### Films that contain hafnium: electron affinity and ionisation energy

For 9 films that contain hafnium, the table gives the electron affinity and ionisation energy that HSE06@PBE calculations in GPAW yield. LDA provides the relaxed crystal structures that these calculations start from.

\begin{tabular}{lrrrr}
\hline
crystal & crystal structure & film & electron affinity (eV) & ionisation energy (eV) \\
\hline
HfSnO4(100) & Cmmm & 13.4 Å & 5.444 & 8.698 \\
HfSiO4(010) & Cmmm & 6.5 Å & 4.543 & 8.621 \\
ZrHfO4(010) & Pc & 15.0 Å & 2.842 & 8.238 \\
CaHfO2F2(11-20) & R3m & 5.5 Å & 2.093 & 8.225 \\
Li2HfO3(100) & C2/m & 18.7 Å & 1.153 & 7.156 \\
HfSnS3(010) & Pnma & 3.7 Å & 3.651 & 6.635 \\
HfO2(001) & rutile & 4.8 Å & 1.802 & 5.894 \\
HfSiC2(11-20) & P3m1 & 6.7 Å & 2.171 & 4.150 \\
SrHfN2(11-20) & R-3m & 8.2 Å & 1.769 & 3.248 \\
\hline
\end{tabular}

The ionisation energy ranges from 3.248 eV for SrHfN2(11-20) to 8.698 eV for HfSnO4(100). Crystals with a larger electron affinity mostly have a higher ionisation energy as well. HfSiC2(11-20) runs against this tendency: its electron affinity is larger than that of Li2HfO3(100) (2.171 eV against 1.153 eV), yet its ionisation energy is lower (4.150 eV against 7.156 eV). HfSnS3(010) and CaHfO2F2(11-20) also break the tendency: HfSnS3(010) has the larger electron affinity, 3.651 eV against 2.093 eV, but its ionisation energy of 6.635 eV is lower than the 8.225 eV of CaHfO2F2(11-20). Although the electron affinity of HfO2(001) (1.802 eV) almost equals that of SrHfN2(11-20) (1.769 eV), their ionisation energies differ clearly: 5.894 eV against 3.248 eV.